### Elastic constant C44, bulk modulus and maximum zone-centre phonon frequency without LO shift of crystals of space group R32

Consider the 10 crystals of space group R32 in the table below, whose elastic constant C44, bulk modulus and maximum zone-centre phonon frequency without LO shift have been obtained from r2SCAN calculations run in the unnamed plane-wave code.

| crystal | C44 (GPa) | bulk modulus (GPa) | max. phonon at Γ, no LO shift (cm⁻¹) |
|---|---|---|---|
| In4Se3S3 | 17.8 | 73.93 | 289 |
| Ti3W5 | 65.3 | 228.79 | 322 |
| Nb3Al2W3 | 104.1 | 210.57 | 322 |
| Ta3Al2W3 | 108.0 | 220.20 | 325 |
| Ta2NbN3 | 242.8 | 350.66 | 589 |
| YInO3 | 64.3 | 161.42 | 593 |
| ScInO3 | 75.8 | 183.77 | 627 |
| ScGaO3 | 83.3 | 208.95 | 665 |
| ZnSnO3 | 57.8 | 179.45 | 674 |
| ScAlO3 | 108.0 | 218.69 | 695 |

The maximum zone-centre phonon frequency without LO shift is highest for ScAlO3, at 695 cm⁻¹, and lowest for In4Se3S3, at 289 cm⁻¹. The maximum zone-centre phonon frequency without LO shift does not follow the elastic constant C44 in any obvious way here. For the 5 crystals that contain oxygen, the maximum zone-centre phonon frequency without LO shift averages 651 cm⁻¹, whereas the remaining crystals have a mean of 369 cm⁻¹.